GPAW was used to calculate the electron affinity, mean nearest-neighbour distance and ionisation energy of 8 sheets that contain selenium with PBE+D3(BJ), and the results were entered in the table.

```
crystal                       form  electron affinity (eV)  mean nearest-neighbour distance (Å)  ionisation energy (eV)
ZnPbSe2               single layer                   4.564                                2.593                   5.966
BiSbTeSe2  turned 180°, Se over Te                   4.654                                2.898                   5.287
TiSeS                     2 layers                   5.828                                2.454                   6.159
Sb2TeSe2      parallel, Se over Se                   4.574                                2.904                   5.231
InSe          parallel, Se over Se                   4.479                                2.655                   5.746
GeSnSe2S2             single layer                   5.553                                2.520                   5.845
GeSn3Se8                  2 layers                   5.496                                2.661                   5.782
TiSe2                 single layer                   5.559                                2.549                   6.059
```

TiSeS showed the highest ionisation energy in the table (6.159 eV), while the lowest ionisation energy, 5.231 eV, was found for Sb2TeSe2. Crystals with a higher ionisation energy tended to have a smaller mean nearest-neighbour distance. An exception was ZnPbSe2: its ionisation energy of 5.966 eV was higher than the 5.845 eV of GeSnSe2S2, yet its mean nearest-neighbour distance, 2.593 Å, was larger than that of GeSnSe2S2, 2.520 Å.